# Films with (100) faces that contain oxygen: ionisation energy and electron affinity

This page collects calculated ionisation energy and electron affinity for 11 films with (100) faces that contain oxygen. The calculations used PBEsol in VASP. Structure relaxation was done separately, with PBE.

```
crystal         crystal structure    film  ionisation energy (eV)  electron affinity (eV)
TiO2(100)                I4_1/amd   5.7 Å                    6.95                     4.8
ScAlO3(100)                  C2/m  12.5 Å                    6.49                     2.4
ZrTiO4(100)                  P2_1   9.9 Å                    7.31                     4.7
SiO2(100)                  Pna2_1  10.3 Å                    7.00                     4.7
HfO2(100)                P4_2/nmc   7.2 Å                    5.95                     2.2
ZrHfO4(100)                 I-4m2   6.0 Å                    6.52                     2.9
MnO2(100)                  rutile   4.5 Å                    6.66                     6.6
Sr2MgB2O6(100)               C2/m  12.0 Å                    4.44                     1.1
SiGeO4(100)                  Cmmm  12.3 Å                    8.07                     5.7
SnO2(100)                  rutile   9.7 Å                    8.02                     6.6
ZrGeO4(100)                  Cmmm  13.2 Å                    7.73                     6.7
```

SiGeO4(100) has the highest ionisation energy here (8.07 eV). Sr2MgB2O6(100) has the lowest (4.44 eV). In this table, ionisation energy and electron affinity tend to rise together.

The tendency does not hold for ZrTiO4(100) compared with MnO2(100). ZrTiO4(100) has the higher ionisation energy, 7.31 eV against 6.66 eV. Its electron affinity of 4.7 eV is still smaller than the 6.6 eV of MnO2(100). The tendency also fails for SiGeO4(100) and ZrGeO4(100). SiGeO4(100) has a higher ionisation energy than ZrGeO4(100) (8.07 eV vs. 7.73 eV). Its electron affinity, however, is smaller than that of ZrGeO4(100) (5.7 eV vs. 6.7 eV).